Using VASP 6.6.1, I obtained the distance to the site's neighbours and maximum atomic spin moment of 6 point defects in crystals that contain tin at the r2SCAN+rVV10 level. These calculated values are listed in the table.

```
crystal     crystal structure                      defect  mean distance to neighbours (Å)  max. spin moment of an atom (μB)
HfSnO4                 I4_1md                     12.5% N                           2.1381                             0.580
HfSnS4                  P-3m1  Fe-doped, cell of 24 atoms                           2.3860                             2.163
GeSnSe2                Pmn2_1                      25% Al                           2.4540                             0.176
HfPt2SnSe8               P2/m  Fe-doped, cell of 24 atoms                           2.5104                             2.491
GdPt2Sn              P6_3/mmc                    12.5% Al                           2.6269                             6.826
SnPS3                     R-3  Ga-doped, cell of 30 atoms                           2.7288                             0.302
```

Of the crystals in the table, GdPt2Sn with 12.5% Al has the largest maximum atomic spin moment, 6.826 μB, and GeSnSe2 with 25% Al has the smallest, 0.176 μB. Knowing the distance to the site's neighbours of a crystal here gives no clear indication of its maximum atomic spin moment.